# Crystals of 5 elements, calculated density, band gap and volume per atom

The table lists the density, band gap and volume per atom of 14 crystals of 5 elements, calculated with r2SCAN+D3(BJ)-ATM in the unnamed plane-wave code. Values of the mean atomic mass were not calculated but follow from the composition stated in the formula.

```
crystal,density (g/cm³),band gap (eV),volume per atom (Å³),mean atomic mass (u)
Ga2In2BiSbAs2 (Pm),6.1,0.00,29.1,106.21
Cs4GeSnICl11 (Cm),3.6,1.98,31.8,68.88
Mg2Cd2HgTe2Se3 (P1),5.3,1.42,30.1,96.61
KNaY4Cu2S8 (Amm2),3.8,1.15,21.9,50.08
TeH5C9ClO (P-1),2.3,1.03,12.2,17.19
Ga4Cu2P2SeS3 (C2),4.6,0.77,19.5,53.59
Ga5In3Te2Se2S4 (P3m1),4.9,0.00,26.3,77.15
In8Ge2Sb4SeS (Amm2),5.5,0.00,31.6,103.87
CuH12C4Br2N20 (P4nc),2.2,1.25,10.7,14.45
TeH2C6S2I2 (P-1),3.3,0.64,20.0,39.97
H2C6S2I2O (P-1),3.1,0.00,17.1,31.38
TiSi2GeN4O2 (P1),3.3,3.23,13.3,26.47
BaSrZrHfO6 (F-43m),6.8,4.04,14.3,59.07
BaNaTiBiO6 (F-43m),6.5,1.28,13.2,51.32
```

Crystals with a higher mean atomic mass generally have a larger volume per atom as well. Contrary to this tendency, the volume per atom of Ga2In2BiSbAs2 (29.1 Å³) is smaller than that of Cs4GeSnICl11 (31.8 Å³), even though the mean atomic mass of Ga2In2BiSbAs2 (106.21 u) is higher than that of Cs4GeSnICl11 (68.88 u). In addition, BaSrZrHfO6 has a higher mean atomic mass than KNaY4Cu2S8 (59.07 u and 50.08 u, respectively) but a smaller volume per atom (14.3 Å³ and 21.9 Å³, respectively), which constitutes a further exception. For the 5 crystals that contain oxygen, the volume per atom averages 14.0 Å³. The remaining crystals average 24.6 Å³.